For 14 nitrogen interstitials, the maximum shift of a host atom and defect formation energy were calculated with MACE-MPA-0. The program used was MACE. The table below shows the results.

\begin{tabular}{lrrrr}
\hline
crystal & crystal structure & defect & max. shift of a host atom (Å) & defect formation energy (eV) \\
\hline
HfN & rock salt & N interstitial, cell of 33 atoms & 0.33 & 6.426 \\
TaB2 & P6/mmm & N interstitial, +0.75\% biaxial strain in the (0001) plane, cell of 25 atoms & 0.23 & 3.154 \\
ScPt3 & Cu3Au type & N interstitial, cell of 33 atoms & 0.10 & 2.225 \\
Fe & bcc & N interstitial, cell of 33 atoms & 0.31 & 0.131 \\
NbVN2 & Pmm2 & N interstitial, cell of 33 atoms & 0.65 & 1.669 \\
AlNiCu & P3m1 & N interstitial, cell of 28 atoms & 0.21 & 0.576 \\
ScTaC2 & R-3m & N interstitial, cell of 29 atoms & 0.28 & 1.809 \\
CoSi & P2\_13 & N interstitial, cell of 33 atoms & 0.34 & 2.238 \\
Al2GaInN4 & Pm & N interstitial, cell of 33 atoms & 0.68 & 2.532 \\
YTaCu2Si4 & P4mm & N interstitial, cell of 33 atoms & 0.35 & -1.153 \\
Zr2Hf3N5 & R-3m & N interstitial, cell of 31 atoms & 0.31 & 2.769 \\
Al2PN & R3m & N interstitial, +0.75\% biaxial strain in the (0001) plane, cell of 29 atoms & 1.12 & 0.517 \\
Sc3GaInN5 & Cm & N interstitial, cell of 31 atoms & 0.69 & 2.322 \\
Sc4InN5 & Immm & N interstitial, cell of 31 atoms & 0.64 & 3.235 \\
\hline
\end{tabular}

Among these crystals, the defect formation energy ranges from -1.153 eV for the N interstitial in YTaCu2Si4 to 6.426 eV for the N interstitial in HfN. Knowing the maximum shift of a host atom of a crystal in this table does not tell us much about its defect formation energy. The defects are neutral, and their energies are for atoms exchanged with the pure elements.